# Calculated minimum optical phonon frequency, mean nearest-neighbour distance and elastic constant C12 for crystals of space group R3m

For this exercise we calculated the minimum optical phonon frequency, mean nearest-neighbour distance and elastic constant C12 of 7 crystals of space group R3m with PET-MAD-S 1.6, using UPET 0.3.1, and collected the results in the table.

| crystal | min. optical phonon at Γ (cm⁻¹) | mean nearest-neighbour distance (Å) | C12 (GPa) |
|---|---|---|---|
| Hg2AsI | 14.1 | 2.689 | 31 |
| Hg5SeS4 | 16.4 | 2.581 | 47 |
| AlB6P7 | 87.2 | 1.990 | 56 |
| Ga2CS | 108.2 | 2.064 | 61 |
| Hg3Pt2Sn | 33.5 | 2.758 | 89 |
| AlGa4N5 | 92.0 | 1.929 | 116 |
| Al4Sb2PN | 24.2 | 2.307 | 815 |

Of the crystals in the table, Hg3Pt2Sn has the largest mean nearest-neighbour distance, 2.758 Å, and AlGa4N5 has the smallest, 1.929 Å. Compare the mean nearest-neighbour distance with the minimum optical phonon frequency: where the first is larger, the second is usually lower. A counterexample is found in Hg3Pt2Sn and Hg5SeS4: 2.758 Å against 2.581 Å in mean nearest-neighbour distance, so Hg3Pt2Sn has the larger mean nearest-neighbour distance, but 33.5 cm⁻¹ against 16.4 cm⁻¹ in minimum optical phonon frequency, so its minimum optical phonon frequency is higher.